VASP 6.6.1 was used with r2SCAN to calculate the maximum atomic spin moments of 13 crystals that contain iron. The table gives the results. Before these calculations, the structures had been relaxed with PBEsol. Unlike the other columns, the mean atomic mass is fixed by the formula. It was not calculated.

| crystal | mean atomic mass (u) | max. spin moment of an atom (μB) |
|---|---|---|
| Be2Fe (P6_3/mmc) | 24.6 | 2.30 |
| Sc5FeN6 (P-3m1) | 30.4 | 1.08 |
| Al2FeRuO6 (R3) | 30.7 | 3.97 |
| ScFeS3 (cubic perovskite) | 39.4 | 2.59 |
| Fe3Co3Si2 (R3m) | 50.1 | 2.94 |
| Fe7CoNi6 (P4/mmm) | 57.3 | 2.86 |
| Fe2CoNi (Imm2) | 57.3 | 2.69 |
| FeCo2Pd (I4/mmm) | 70.0 | 2.97 |
| Fe3CoNiPt (P4mm) | 80.0 | 3.08 |
| Fe3Co2Pt (P-3m1) | 80.1 | 3.08 |
| Fe5Co2NiPt2 (P2/m) | 84.6 | 3.04 |
| FeRu2Pb (Heusler) | 116.3 | 3.30 |
| FePt (P4/mmm) | 125.5 | 3.25 |

In maximum atomic spin moment, Al2FeRuO6 leads the table with 3.97 μB. Sc5FeN6 comes last with 1.08 μB. Crystals with a higher mean atomic mass mostly have a larger maximum atomic spin moment as well. FeCo2Pd is an exception. Its mean atomic mass is higher than that of Al2FeRuO6, 70.0 u against 30.7 u. Yet its maximum atomic spin moment is smaller, 2.97 μB against 3.97 μB. Sc5FeN6 and Al2FeRuO6 have nearly the same mean atomic mass, 30.4 u and 30.7 u. Their maximum atomic spin moment differs clearly, 1.08 μB against 3.97 μB.